Here are calculated values for 8 crystals of space group Cm, covering volume per atom and effective electron mass, obtained with r2SCAN+rVV10 using VASP 6.6.1.

| crystal | volume per atom (Å³) | electron mass (mₑ) |
|---|---|---|
| AlSbP2 | 23.7 | 0.2 |
| GaInS2 | 22.1 | 0.3 |
| GeSn3O4 | 16.8 | 0.4 |
| Mg3GeO4 | 10.6 | 0.5 |
| W4Te7Se | 25.2 | 0.6 |
| Y3Sc2Ga3N8 | 12.7 | 0.7 |
| ZrSn2Se3S3 | 24.9 | 0.8 |
| MoTeSe | 23.3 | 0.8 |

AlSbP2 and MoTeSe are close in volume per atom (23.7 Å³ compared with 23.3 Å³) while their effective electron mass values, 0.2 mₑ and 0.8 mₑ, are well apart. In this table the volume per atom and the effective electron mass show no clear relation to each other. Averaged over the 3 entries that contain selenium, the effective electron mass is 0.7 mₑ, while the remaining crystals average 0.4 mₑ.